## Computed band gap and formation energy for crystals that contain zirconium

We calculated the band gap and formation energy of 10 crystals that contain zirconium using PW91 as implemented in SIESTA 5.4.2, and the results are collected in the following table.

\begin{tabular}{lrrr}
\hline
crystal & structure & band gap (eV) & formation energy (eV/atom) \\
\hline
ZrHfO4 & Cmmm & 3.479 & -3.547 \\
Sr2ZrTiO6 & P4/mbm & 1.926 & -3.403 \\
Sr2ZrTiO6 & P4/mcc & 2.508 & -3.393 \\
Ba2ZrTiO6 & P4mm & 2.300 & -3.365 \\
ZrTiSi2O8 & P-4m2 & 4.035 & -2.916 \\
ZrHfNiP & P2\_1/m & 0.000 & -0.988 \\
ZrTaC2 & Imma & 0.000 & -0.886 \\
ZrGeN2 & P-6m2 & 0.000 & -0.574 \\
ZrTaAlC3 & C2/c & 0.000 & -0.411 \\
Zr2V & P-6m2 & 0.000 & 0.250 \\
\hline
\end{tabular}

The band gap tends to decrease as the formation energy increases, so that crystals whose formation energy is higher mostly show a smaller band gap. This trend does not hold for every pair, however. Of ZrTiSi2O8 and Sr2ZrTiO6 (P4/mbm), ZrTiSi2O8 has the higher formation energy (-2.916 eV/atom against -3.403 eV/atom), yet its band gap (4.035 eV) is larger than that of Sr2ZrTiO6 (P4/mbm) (1.926 eV).